## Calculated mean nearest-neighbour distance and density of crystals that contain cadmium

I calculated the mean nearest-neighbour distance and density of 15 crystals that contain cadmium with PBEsol, using VASP 6.6.1, and the values are collected below. Unlike the other columns, the mean atomic mass follows directly from the formula.

```
crystal       structure  mean nearest-neighbour distance (Å)  mean atomic mass (u)  density (g/cm³)
CdNi2Si        P6_3/mmc                                2.406                    64             7.85
ZnCdTe2              Cm                                2.678                   108             5.80
MgCd3S4              Pm                                2.486                    61             4.20
MgCd2HgTe4           Pm                                2.800                   120             5.85
CdHg3Te3Se       P4/mmm                                2.959                   147             9.34
BaCd2Sb2          P-3m1                                2.998                   121             6.37
ZnCdCu4Sn2S8      P-42m                                2.318                    58             4.78
Rb2CdCl4         I4/mmm                                2.762                    61             3.27
CdSn2PbS4          C2/m                                2.757                    86             6.09
InCd2Pd           F-43m                                2.899                   112             9.88
BaCdWMoO8           I-4                                1.912                    55             6.37
CdS                 R3m                                2.525                    72             4.83
CdCu2SnSe2S2         Pc                                2.357                    73             5.39
ZnGa4CdSe8           C2                                2.420                    78             5.29
Mg2ZnCdTe4           Cm                                2.713                    92             4.75
```

The mean nearest-neighbour distance and the mean atomic mass tend to go together: a larger mean nearest-neighbour distance mostly comes with a higher mean atomic mass. An exception to this tendency: Rb2CdCl4 has a mean nearest-neighbour distance of 2.762 Å, above the 2.420 Å of ZnGa4CdSe8, but its mean atomic mass (61 u) is lower than that of ZnGa4CdSe8 (78 u). The mean nearest-neighbour distance hardly separates MgCd2HgTe4 (2.800 Å) from Rb2CdCl4 (2.762 Å), but the mean atomic mass does, at 120 u and 61 u.